## Entropy at 298 K, Debye temperature, density of states near the Fermi level and formation energy for a set of crystals of three elements

Listed below are the entropy at 298 K, Debye temperature, density of states near the Fermi level and formation energy of 6 crystals of three elements. All values were obtained from calculations with PBEsol in VASP.

```
crystal	structure	entropy at 298 K (J/(K·mol of atoms))	elastic Debye temperature (K)	DOS within 0.2 eV of the Fermi level (states/eV per atom)	formation energy (eV/atom)
TaV2N3	R32	13.0	799	0.113	-1.36
In2SbAs	R3m	41.8	210	0.035	-0.11
TiVC2	P4/mmm	13.3	974	0.413	-0.71
LaIr2Si2	I4/mmm	29.8	398	0.393	-1.08
Hf3TaC4	Pm-3m	19.8	576	0.181	-0.97
ZnNiCu2	P4/mmm	30.7	417	0.280	-0.13
```

As a rule, the crystals with the higher entropy at 298 K are those with the lower Debye temperature. TiVC2 and TaV2N3 run against this tendency. Although TiVC2 has the higher entropy at 298 K (13.3 J/(K·mol of atoms), compared with 13.0 J/(K·mol of atoms) for TaV2N3), its Debye temperature of 974 K is higher than the 799 K of TaV2N3. Of the crystals listed, TiVC2 has the highest Debye temperature, at 974 K, and In2SbAs the lowest, at 210 K.